The table below contains 6 crystals that contain germanium, together with their formation energy, minimum optical phonon frequency and maximum zone-centre phonon frequency without LO shift as calculated in VASP with rev-vdW-DF2.

```
crystal,formation energy (eV/atom),min. optical phonon at Γ (cm⁻¹),"max. phonon at Γ, no LO shift (cm⁻¹)"
Y2Ge2O5 (P-3m1),-2.3343,-189.9,469.2
GeSnO2 (P4mm),-1.3268,70.3,462.1
Ge4TeSe2S (Pm),-0.2193,32.1,285.4
Ge4TeSe3 (Pm),-0.1911,19.9,208.2
Ge2TeSe (P2_1/m),-0.1514,20.3,176.0
Ge2TeSe (P4/mmm),-0.1339,-112.2,88.0
```

Ranking the crystals by formation energy gives precisely the opposite sequence to ranking them by maximum zone-centre phonon frequency without LO shift, with no exception. Among these crystals, the formation energy of Ge2TeSe (P4/mmm) is the highest, at −0.1339 eV/atom. That of Y2Ge2O5 is the lowest, at −2.3343 eV/atom. Where the table gives a negative phonon frequency, the frequency is in fact imaginary. This means the structure cannot be regarded as stable in this form.